# Calculated ionisation energy, minimum direct gap and electron affinity of films with (11-20) faces that contain nitrogen

For 9 films with (11-20) faces that contain nitrogen we tabulate the ionisation energy, minimum direct gap and electron affinity. These are computed results, obtained with LDA using GPAW. The geometries used here come from an earlier relaxation with PBE.

| crystal | crystal structure | film | ionisation energy (eV) | minimum direct gap (eV) | electron affinity (eV) |
|---|---|---|---|---|---|
| In2PN(11-20) | P3m1 | 9.7 Å | 5.304 | 0.42 | 5.016 |
| In2B2P3N(11-20) | – | 7 Å, N at the surface | 4.905 | 0.75 | 4.152 |
| AlGaPN(11-20) | P3m1 | 7.1 Å | 5.583 | 0.96 | 4.627 |
| Al2PN(11-20) | R3m | 7.0 Å | 5.374 | 1.29 | 4.101 |
| ScAlN2(11-20) | R-3m | 9.2 Å | 4.091 | 1.32 | 3.213 |
| TiHgN2(11-20) | P3m1 | 6.9 Å | 4.911 | 1.51 | 3.474 |
| Ga2PN(11-20) | P3m1 | 3.6 Å | 5.572 | 2.20 | 3.373 |
| CaCN2(11-20) | R-3m | 9.3 Å | 4.644 | 3.06 | 1.903 |
| BN(11-20) | wurtzite | 11.5 Å | 7.010 | 4.17 | 3.136 |

- The minimum direct gap and the electron affinity tend to move in opposite directions: a larger minimum direct gap mostly goes with a smaller electron affinity.
- One case running against this is AlGaPN(11-20), whose minimum direct gap (0.96 eV) exceeds that of In2B2P3N(11-20) (0.75 eV) while its electron affinity (4.627 eV) is larger than that of In2B2P3N(11-20) (4.152 eV).
- For the minimum direct gap, the extremes are BN(11-20) (4.17 eV) and In2PN(11-20) (0.42 eV), the former being the largest and the latter the smallest.